**The change in volume per atom and distance to the site's neighbours of point defects in crystals that contain indium**

This table covers 10 point defects in crystals that contain indium. For each, the change in volume per atom and distance to the site's neighbours were computed with PBE. The unnamed code was used.

```
crystal      crystal structure                                              defect  change in volume (%)  mean distance to neighbours (Å)
Sc5InN6                   P2/m                           S-doped, cell of 24 atoms                 4.319                            2.467
GaInAsP                   C222     25% Ge, −2.4% biaxial strain in the (110) plane                 0.992                            2.591
Al2Ga3InN6                  Cm                           C-doped, cell of 36 atoms                 0.910                            1.981
AlGa2In5Sb8               Amm2                                              10% Sn                 0.852                            2.896
Ga3InSb2As2               P3m1  12.5% Sn, +1.6% biaxial strain in the (0001) plane                 0.817                            2.666
Ga5In2As2P5                R3m                          Ge-doped, cell of 42 atoms                 0.094                            2.459
In2Ni3Sb2                   Cm                                            6.67% Co                -0.085                            2.647
AlInBiP                     Pm                          Se-doped, cell of 32 atoms                -1.145                            2.737
Mg6InAg                 P4/mmm                          Mn-doped, cell of 32 atoms                -1.693                            3.087
KIn2AgS4                   I-4                                              25% Cl                -5.125                            2.960
```

Of all entries, the distance to the site's neighbours of Mn-doped Mg6InAg is largest (3.087 Å). That of C-doped Al2Ga3InN6 is smallest (1.981 Å). When the crystals are compared, a larger change in volume per atom is usually matched by a smaller distance to the site's neighbours. Against this tendency, the distance to the site's neighbours of AlGa2In5Sb8 with 10% Sn (2.896 Å) is larger than that of In2Ni3Sb2 with 6.67% Co (2.647 Å), although AlGa2In5Sb8 with 10% Sn has a larger change in volume per atom (0.852 % against -0.085 %). S-doped Sc5InN6 and C-doped Al2Ga3InN6 form a further exception. Change in volume per atom: 4.319 % for S-doped Sc5InN6, 0.910 % for C-doped Al2Ga3InN6. So the larger change in volume per atom belongs to S-doped Sc5InN6. Distance to the site's neighbours: 2.467 Å for S-doped Sc5InN6, 1.981 Å for C-doped Al2Ga3InN6. Against the tendency, the distance to the site's neighbours of S-doped Sc5InN6 is larger.